## Table of band gap, volume per atom, effective electron mass and formation energy for crystals that contain indium

Using CP2K 2026.2, the band gap, volume per atom, effective electron mass and formation energy of 14 crystals that contain indium were calculated with LDA. The results are tabulated below.

<table>
<tr><th>crystal</th><th>structure</th><th>band gap (eV)</th><th>volume per atom (Å³)</th><th>electron mass (mₑ)</th><th>formation energy (eV/atom)</th></tr>
<tr><td>Al2InB3N6</td><td>P31m</td><td>3.209</td><td>8.68</td><td>0.606</td><td>-0.9344</td></tr>
<tr><td>Sc6GaInN8</td><td>C2/m</td><td>0.494</td><td>10.91</td><td>0.254</td><td>-1.8064</td></tr>
<tr><td>GaInO3</td><td>R32</td><td>1.636</td><td>11.02</td><td>0.183</td><td>-1.9277</td></tr>
<tr><td>ScAl6Ga4InN12</td><td>P1</td><td>2.854</td><td>11.18</td><td>0.279</td><td>-1.3122</td></tr>
<tr><td>AlGaInN3</td><td>P3m1</td><td>0.945</td><td>12.18</td><td>0.151</td><td>-0.8319</td></tr>
<tr><td>Sc2InCu3O6</td><td>C2/m</td><td>1.824</td><td>12.66</td><td>0.759</td><td>-2.1630</td></tr>
<tr><td>In4SiSnO10</td><td>Amm2</td><td>1.253</td><td>12.96</td><td>0.225</td><td>-1.9416</td></tr>
<tr><td>ZnIn4CdO8</td><td>F-43m</td><td>1.064</td><td>13.10</td><td>0.168</td><td>-1.6792</td></tr>
<tr><td>GaInN2</td><td>Pmc2_1</td><td>0.563</td><td>13.12</td><td>0.077</td><td>-0.4769</td></tr>
<tr><td>ScInN2</td><td>R3m</td><td>1.387</td><td>14.51</td><td>0.212</td><td>-1.0983</td></tr>
<tr><td>InP</td><td>zinc blende</td><td>0.511</td><td>24.90</td><td>0.040</td><td>-0.2202</td></tr>
<tr><td>In6AsP5</td><td>P-4m2</td><td>0.329</td><td>25.33</td><td>0.027</td><td>-0.2141</td></tr>
<tr><td>Al3InSb2As2</td><td>Pm</td><td>0.688</td><td>26.44</td><td>0.146</td><td>-0.2712</td></tr>
<tr><td>Al2GaInSb4</td><td>Cm</td><td>0.469</td><td>29.49</td><td>0.054</td><td>-0.1552</td></tr>
</table>

Crystals with a larger effective electron mass mostly have a larger band gap as well. Not all crystals follow this pattern. For Sc6GaInN8, the effective electron mass is 0.254 mₑ and thus larger than the 0.151 mₑ of AlGaInN3, while the band gap of Sc6GaInN8 (0.494 eV) is smaller than that of AlGaInN3 (0.945 eV). The largest band gap in the table is found for Al2InB3N6 (3.209 eV), the smallest for In6AsP5 (0.329 eV).